**Computed in-plane Young's modulus and mean nearest-neighbour distance in single layers that contain selenium**

In this table you will find 18 single layers that contain selenium. I computed their in-plane Young's modulus and mean nearest-neighbour distance with PBEsol, running the unnamed code.

| crystal | in-plane Young's modulus (N/m) | mean nearest-neighbour distance (Å) |
|---|---|---|
| ZrHfSnSe6 | 52.04 | 2.672 |
| SnPbSeS | 52.02 | 2.657 |
| Ga2In2Te5Se | 54.17 | 2.650 |
| Ga2In2Te3Se | 51.57 | 2.650 |
| ZrSnTeSe2S | 44.71 | 2.648 |
| ZrNbSnSe6 | 49.31 | 2.620 |
| Ti2WTe3Se3 | 59.15 | 2.582 |
| GaIn5Se6 | 52.73 | 2.578 |
| Ga2In2TeSe3 | 56.23 | 2.572 |
| W3Te2Se4 | 113.28 | 2.565 |
| W3TeSe5 | 119.06 | 2.543 |
| Ga3In3Te2SeS3 | 59.91 | 2.524 |
| Mo4Te4SeS3 | 107.64 | 2.514 |
| GaInSeS | 63.30 | 2.490 |
| Ga4In2Te2Se3S | 59.76 | 2.473 |
| Ga5InSe6 | 66.93 | 2.464 |
| Ga6Te2Se3S | 68.18 | 2.442 |
| ZnGa2Se4 | 98.75 | 2.410 |

Where the mean nearest-neighbour distance is larger, the in-plane Young's modulus is mostly lower. I would point to W3Te2Se4 and Ga4In2Te2Se3S as a case that goes against this. Although W3Te2Se4 has the larger mean nearest-neighbour distance (2.565 Å, compared with 2.473 Å), its in-plane Young's modulus (113.28 N/m) is higher than that of Ga4In2Te2Se3S (59.76 N/m).

Here is another case that does not fit. Compared with Ga5InSe6, W3TeSe5 has the larger mean nearest-neighbour distance, 2.543 Å against 2.464 Å, and still its in-plane Young's modulus is higher: 119.06 N/m as opposed to 66.93 N/m. The mean nearest-neighbour distance ranges from 2.410 Å for ZnGa2Se4 up to 2.672 Å for ZrHfSnSe6. With 2.524 Å and 2.514 Å, Ga3In3Te2SeS3 and Mo4Te4SeS3 are almost equal in mean nearest-neighbour distance. Their in-plane Young's modulus, however, is 59.91 N/m and 107.64 N/m.